**Density and mean nearest-neighbour distance for a set of crystals of four elements**

The following table covers 14 crystals of four elements. The density and mean nearest-neighbour distance given there were calculated in CP2K 2026.2 with rev-vdW-DF2.

| crystal | density (g/cm³) | mean nearest-neighbour distance (Å) |
|---|---|---|
| TaMoSe3S (P3m1) | 7.3 | 2.537 |
| GeBiSbS4 (R3m) | 5.2 | 2.745 |
| ZnSnAsP (Pmm2) | 4.8 | 2.472 |
| AlGaBiP (Pmm2) | 5.3 | 2.522 |
| Pt4TeSe4S3 (Pm) | 8.5 | 2.421 |
| ZrPtSb2Br2 (Pm) | 7.1 | 2.703 |
| LiZnPSe4 (I-4) | 4.0 | 2.331 |
| Ga3GeSbSe7 (P3m1) | 5.6 | 2.671 |
| ZrPtP2F2 (Pm) | 5.8 | 2.168 |
| HfNb3Si2Ge2 (Pm) | 8.2 | 2.569 |
| Cs4Sn4BrCl11 (Pm) | 3.7 | 2.920 |
| TaNbAg2S6 (Pmc2_1) | 5.1 | 2.394 |
| Ge2Sn2TeSe3 (Pm) | 5.5 | 2.732 |
| ZnHgTeSe (Pmm2) | 6.6 | 2.610 |

There is no evident connection between the mean nearest-neighbour distance and the density among these crystals. TaMoSe3S and AlGaBiP have nearly the same mean nearest-neighbour distance (2.537 Å and 2.522 Å) but clearly different values of density (7.3 g/cm³ and 5.3 g/cm³). The largest mean nearest-neighbour distance belongs to Cs4Sn4BrCl11 (2.920 Å), and the smallest mean nearest-neighbour distance to ZrPtP2F2 (2.168 Å).